Here are 8 films with (110) faces with their surface energy and mean nearest-neighbour distance. None of these numbers were measured. They come from rigid-ion Morse calculations run in LAMMPS.

```
crystal	crystal structure	film	surface energy (J/m²)	mean nearest-neighbour distance (Å)
Li2SiO3(110)	Cmc2_1	13.7 Å	1.8	1.6850
ZrSiO4(110)	I4_1/amd	9.3 Å	2.3	1.6918
Zn2SiO4(110)	I-42d	9.9 Å	1.4	1.6958
ZnO(110)	zinc blende	6.5 Å	1.3	1.9132
Mg4ZnO5(110)	I4/m	18.9 Å	1.6	2.0720
MgZnO2(110)	P4/mmm	8.5 Å	1.1	2.0918
Ca4ZnO5(110)	I4/m	5.3 Å	1.3	2.2410
BaO(110)	rock salt	7.9 Å	1.0	2.7011
```

Crystals with a larger mean nearest-neighbour distance mostly have a lower surface energy. The rule is not strict, though. Not every crystal fits. ZrSiO4(110) has a larger mean nearest-neighbour distance than Li2SiO3(110), 1.6918 Å against 1.6850 Å. Yet its surface energy is higher, 2.3 J/m² against 1.8 J/m². On average, the surface energy is 1.8 J/m² for the 3 crystals that contain silicon, and 1.3 J/m² for the others.